For 10 point defects in crystals that contain zinc, the change in volume per atom, distance to the site's neighbours and maximum gap near the Fermi level were calculated with PBEsol. The program used was VASP 6.6.1. The table below shows the results.

```
crystal     crystal structure                                                                 defect  change in volume (%)  mean distance to neighbours (Å)  max. gap near the Fermi level (eV)
ZnHgSeSO8                  Pm                                              N-doped, cell of 24 atoms                   3.0                             1.82                                 0.6
Zn2SiO4                 I-42d                                             In-doped, cell of 28 atoms                   4.9                             2.04                                 2.1
ZnCr2O4              I4_1/amd                                             In-doped, cell of 28 atoms                   3.2                             2.08                                 0.8
MgZn5O6                    Cm                                             In-doped, cell of 36 atoms                   2.4                             2.09                                 0.8
MgZnO2                     Cm  In-doped, −1.5% biaxial strain in the (10-10) plane, cell of 36 atoms                   1.6                             2.10                                 1.3
ZnO                 rock salt                                                                6.25% H                   1.1                             2.17                                 1.5
ZnS                     I-4m2                           25% P, −1% biaxial strain in the (001) plane                   0.8                             2.30                                 2.0
Zn4CdS5                 I-4m2                                                                 25% Li                   0.7                             2.44                                 2.0
Mg3Zn2S5               I4/mmm                                                               6.67% Ag                   0.7                             2.62                                 0.7
Cu2ZnSnSe4                I-4    Cd-doped, +2.4% biaxial strain in the (001) plane, cell of 32 atoms                   2.1                             2.63                                 0.2
```

The distance to the site's neighbours and the change in volume per atom tend to move in opposite directions: a larger distance to the site's neighbours usually goes with a smaller change in volume per atom. Cd-doped Cu2ZnSnSe4 and ZnS with 25% P do not follow this tendency. Cd-doped Cu2ZnSnSe4 has the larger distance to the site's neighbours (2.63 Å against 2.30 Å), but its change in volume per atom is larger (2.1 % against 0.8 %). Split the table in two groups. The 6 crystals that contain oxygen have a mean change in volume per atom of 2.7 %, and all others have a mean of 1.1 %.